## Crystals that contain oxygen compared by mean nearest-neighbour distance, refractive index at 193 nm and extinction coefficient at 193 nm

Below are 8 crystals that contain oxygen with their mean nearest-neighbour distance, refractive index at 193 nm and extinction coefficient at 193 nm, as calculated using VASP 6.6.1 with HSE06.

| crystal | structure | mean nearest-neighbour distance (Å) | refractive index at 193 nm | extinction coefficient at 193 nm |
|---|---|---|---|---|
| VCuO3 | R-3 | 1.80 | 1.58 | 1.36 |
| LaYO3 | cubic perovskite | 2.32 | 2.42 | 1.43 |
| LaInO3 | cubic perovskite | 2.24 | 2.58 | 1.33 |
| W3MoO12 | I4mm | 1.81 | 2.09 | 1.35 |
| Ba2SnO4 | I4/mmm | 2.23 | 2.33 | 0.35 |
| SiO2 | P3_221 | 1.61 | 1.56 | 0.00 |
| NaO | P4_2/mnm | 1.89 | 1.49 | 0.01 |
| SrSnO3 | I4/mcm | 2.16 | 2.09 | 0.24 |

- By and large, mean nearest-neighbour distance increases along with refractive index at 193 nm across these crystals.
- One exception: VCuO3 has the higher refractive index at 193 nm (1.58 against 1.49 for NaO), yet its mean nearest-neighbour distance (1.80 Å) is smaller than that of NaO (1.89 Å).
- Of all entries, LaYO3 has the largest mean nearest-neighbour distance at 2.32 Å, while SiO2 has the smallest at 1.61 Å.